This table summarises the electron affinity, ionisation energy and minimum direct gap of 8 films that contain bismuth. Each value comes from an LAK calculation run in VASP 6.6.1. Structural relaxation was carried out separately, using PBE, before the properties were calculated.

```
crystal          crystal structure    film  electron affinity (eV)  ionisation energy (eV)  minimum direct gap (eV)
Bi2SeO2(101)                I4/mmm   7.5 Å                   2.648                     4.9                     2.35
NaBiSeS(11-20)                 R3m   8.3 Å                   2.991                     5.1                     2.26
LaBiS3(11-20)                 P3m1   9.2 Å                   3.020                     5.5                     2.45
In2BiSb(11-20)                 R3m   9.5 Å                   3.863                     4.5                     0.61
NaBiTeSe(11-20)                R3m   6.5 Å                   3.957                     4.8                     0.88
TlBiSe2(11-20)                R-3m  10.8 Å                   4.177                     4.6                     0.62
BiSb(11-20)                    R3m   6.7 Å                   4.219                     4.7                     0.60
Al2BiAs(11-20)                P3m1   6.4 Å                   4.282                     4.8                     0.76
```

Sorting the table by minimum direct gap shows the ionisation energy generally increasing as well, with some exceptions. The tendency does not hold for Bi2SeO2(101) and NaBiSeS(11-20). The minimum direct gap is 2.35 eV for Bi2SeO2(101) and 2.26 eV for NaBiSeS(11-20), while the ionisation energy is 4.9 eV and 5.1 eV respectively, so the ionisation energy of Bi2SeO2(101) is lower. LaBiS3(11-20) tops the table for minimum direct gap with 2.45 eV, while BiSb(11-20) comes last with 0.60 eV.